The following table summarises calculated density and volume per atom for 12 crystals with the rock-salt structure, obtained with PET-OMat-S in UPET. Of the quantities in the table, the mean atomic mass is the one that follows from the formula rather than from a calculation.

```
crystal,mean atomic mass (u),density (g/cm³),volume per atom (Å³)
TbBi,183.95,9.5,32.095
GdSb,139.50,7.5,30.964
HoSe,121.95,8.6,23.507
PtS,113.57,11.7,16.166
WC,97.93,15.5,10.523
EuO,83.98,8.5,16.402
SnC,65.36,7.9,13.722
YS,60.48,4.8,21.098
NiS,45.38,5.7,13.198
GeC,42.32,6.7,10.508
CoH,29.97,7.9,6.318
SiC,20.05,4.0,8.365
```

The volume per atom and the mean atomic mass broadly rise together. Where the volume per atom is larger, the mean atomic mass is usually higher too. Comparing YS with WC shows a departure from the tendency: YS has the larger volume per atom (21.098 Å³ versus 10.523 Å³) but the lower mean atomic mass (60.48 u versus 97.93 u). Taking the 4 crystals that contain carbon as one group, their mean volume per atom comes to 10.779 Å³, against 19.968 Å³ for all other crystals in the table.